Computed net spin moment per atom, volume per atom and band gap on the k-point mesh for crystals of three elements

We calculated the net spin moment per atom, volume per atom and band gap on the k-point mesh of 10 crystals of three elements with PBE+U, running the calculations in VASP 6.6.1. The table gathers the results. Gaps under 0.1 eV are given as zero. The mean atomic mass is listed for convenience. It is taken from the formula, not from the calculations.

| crystal | structure | net moment per atom (μB) | mean atomic mass (u) | volume per atom (Å³) | gap on the k-point mesh (eV) |
|---|---|---|---|---|---|
| NbVO5 | Pnma | 0.000 | 32.0 | 17.3 | 1.92 |
| Ni3BiF12 | Im-3m | 0.312 | 38.3 | 15.9 | 0.00 |
| SrFeF4 | Cmc2_1 | 0.000 | 36.6 | 14.9 | 3.41 |
| Rb2Co6O7 | Pnnm | 0.000 | 42.4 | 13.9 | 1.64 |
| V4CdO10 | C2/m | 0.133 | 31.7 | 13.0 | 0.99 |
| NaCr3O6 | Cc | 0.700 | 27.5 | 13.0 | 0.88 |
| V2Bi2O7 | Fd-3m | 0.182 | 57.4 | 12.6 | 0.44 |
| TlNiO3 | Pnma | 0.200 | 62.2 | 11.3 | 0.00 |
| Cr3CoO6 | Pc | 0.300 | 31.1 | 9.9 | 1.76 |
| GdCo4B4 | P4_2/nmc | 0.799 | 48.5 | 9.8 | 0.00 |

In this table, band gap on the k-point mesh and net spin moment per atom tend to pull against each other, with a larger band gap on the k-point mesh in most cases pairing with a smaller net spin moment per atom. Not every pair follows this rule. NaCr3O6 has a larger band gap on the k-point mesh than TlNiO3 (0.88 eV against 0.00 eV), yet its net spin moment per atom is larger: 0.700 μB against 0.200 μB.